**Crystals of space group Amm2 that contain oxygen: band gap and effective electron mass**

Below you find the band gap and effective electron mass of 11 crystals of space group Amm2 that contain oxygen. None of these values were measured. They were calculated with PBE in VASP 6.6.1. Before these calculations, the structures were relaxed. The method used for that step was PBEsol.

\begin{tabular}{lrr}
\hline
crystal & band gap (eV) & electron mass (mₑ) \\
\hline
Ba2TiSnO6 & 2.3 & 0.43 \\
Ba2TiPbO6 & 0.8 & 0.57 \\
ZrHf3O8 & 4.4 & 0.87 \\
MgZnCd2O4 & 0.5 & 0.12 \\
ZrHf2SnPb4O12 & 2.3 & 0.32 \\
MgZn2CdO4 & 0.8 & 0.19 \\
Sr2NbSbO6 & 2.6 & 1.75 \\
BaSrHf2O6 & 2.9 & 0.58 \\
Sr2ZrHfO6 & 3.7 & 0.71 \\
NbSn2SbO6 & 1.2 & 0.39 \\
NbGe2SbO6 & 1.7 & 0.45 \\
\hline
\end{tabular}

A pattern appears when we sort by effective electron mass. As the effective electron mass becomes larger, the band gap mostly becomes larger. Some crystals may break the pattern. Take Ba2TiPbO6 and ZrHf2SnPb4O12 as a counterexample. Their effective electron mass values are 0.57 mₑ and 0.32 mₑ. Their band gap values are 0.8 eV and 2.3 eV. So Ba2TiPbO6 has the larger effective electron mass, but its band gap is smaller. Look at Ba2TiPbO6 and BaSrHf2O6. They nearly share the same effective electron mass: 0.57 mₑ against 0.58 mₑ. But the band gap of Ba2TiPbO6 is 0.8 eV, while that of BaSrHf2O6 is 2.9 eV. The method PBE usually underestimates band gaps. That is, its band gaps are usually smaller than measured ones.